**Selected single layers: calculated minimum direct gap, ionisation energy and electron affinity**

The table lists the minimum direct gap, ionisation energy and electron affinity of 10 single layers, calculated with revPBE in GPAW 26.7.0. The atomic positions and cell shapes come from an earlier relaxation with PBEsol.

| crystal | minimum direct gap (eV) | ionisation energy (eV) | electron affinity (eV) |
|---|---|---|---|
| HfSnO4 | 3.19 | 8.1 | 5.3 |
| LiBrO4 | 3.80 | 7.8 | 4.2 |
| ZrHfS4 | 1.16 | 6.3 | 5.1 |
| HfO2 | 5.16 | 7.9 | 3.0 |
| GeSnSe4 | 0.47 | 5.6 | 5.3 |
| BePO3 | 3.78 | 6.3 | 3.1 |
| SnSO4 | 4.56 | 7.9 | 3.4 |
| HfS2 | 1.99 | 6.2 | 5.1 |
| CdPb5O6 | 2.40 | 4.2 | 1.8 |
| HfSnS4 | 1.03 | 6.4 | 6.1 |

Extremes of electron affinity: maximum 6.1 eV (HfSnS4), minimum 1.8 eV (CdPb5O6). The table shows a broad inverse relation between minimum direct gap and electron affinity: a larger minimum direct gap usually accompanies a smaller electron affinity. Counter to this, LiBrO4 combines a larger minimum direct gap than CdPb5O6 (3.80 eV against 2.40 eV) with a larger electron affinity (4.2 eV against 1.8 eV).